### Calculated distance to the site's neighbours, maximum atomic spin moment and density of states near the Fermi level of point defects in crystals that contain titanium

The table below holds 9 point defects in crystals that contain titanium. Its columns give the distance to the site's neighbours, maximum atomic spin moment and density of states near the Fermi level. The values come from calculations with PBEsol in VASP 6.6.1.

| crystal | crystal structure | defect | mean distance to neighbours (Å) | max. spin moment of an atom (μB) | DOS within 0.4 eV of the Fermi level (states/eV per atom) |
|---|---|---|---|---|---|
| TiTaC2 | P4/mmm | Mn-doped, cell of 32 atoms | 2.1558 | 1.8 | 0.34 |
| Ti3CrN4 | P4/mmm | C-doped, cell of 32 atoms | 2.0712 | 2.2 | 0.44 |
| Hf2TiVN4 | Cmmm | 12.5% Zr | 2.2029 | 1.1 | 0.45 |
| TiCrN2 | P4/mmm | 12.5% Mo | 2.1394 | 2.3 | 0.47 |
| TiCrC2 | R-3m | Fe-doped, cell of 28 atoms | 2.0251 | 1.5 | 0.55 |
| TiVBe4 | F-43m | 25% Zr | 2.6887 | 1.4 | 0.63 |
| Ti3CoCuRu | P4mm | V-doped, cell of 24 atoms | 2.7429 | 0.3 | 1.00 |
| YTiSi | P4/nmm | 12.5% V | 2.6982 | 0.2 | 1.06 |
| Ti2NbAlCo8 | Pmm2 | Cu-doped, cell of 24 atoms | 2.3421 | 0.0 | 1.30 |

The range of the maximum atomic spin moment runs from 0.0 μB for Cu-doped Ti2NbAlCo8 to 2.3 μB for TiCrN2 with 12.5% Mo. Crystals with a larger maximum atomic spin moment mostly have a lower density of states near the Fermi level. This is a tendency, not a strict rule. Compare TiCrN2 with 12.5% Mo with Mn-doped TiTaC2. The maximum atomic spin moment of TiCrN2 with 12.5% Mo is larger, 2.3 μB against 1.8 μB. But the density of states near the Fermi level of TiCrN2 with 12.5% Mo is higher, 0.47 states/eV per atom against 0.34 states/eV per atom. Consider the 3 crystals that contain chromium. Their maximum atomic spin moment averages 2.0 μB. For all other crystals, the average is 0.8 μB.